This table lists 12 crystals of the Cu3Au type with their longitudinal speed of sound and lattice parameter a. All values were calculated with PBE in GPAW.

```
crystal  longitudinal speed of sound (km/s)   a (Å)
NbCo3                                  6.68  3.6345
Ni3Pt                                  5.12  3.6545
CuRh3                                  5.50  3.8059
Al3Ni                                  6.26  3.8475
ZnAg3                                  3.66  4.0861
ScAl3                                  7.68  4.1059
LuAl3                                  5.34  4.1921
LuGa3                                  3.76  4.2168
HfAg3                                  3.51  4.2405
InCd3                                  2.39  4.5536
LuIn3                                  3.12  4.6019
LuTl3                                  2.27  4.7396
```

At the top end of the longitudinal speed of sound range stands ScAl3 with 7.68 km/s. The bottom end is LuTl3 with 2.27 km/s. Crystals with a higher longitudinal speed of sound mostly have a smaller lattice parameter a, though not every pair follows this. For ScAl3 and Ni3Pt the tendency is reversed: longitudinal speed of sound 7.68 km/s against 5.12 km/s, lattice parameter a 4.1059 Å against 3.6545 Å, so ScAl3 has the higher longitudinal speed of sound but the larger lattice parameter a. Averaged over the 3 crystals that contain aluminium, the longitudinal speed of sound is 6.43 km/s, against 4.00 km/s for the rest.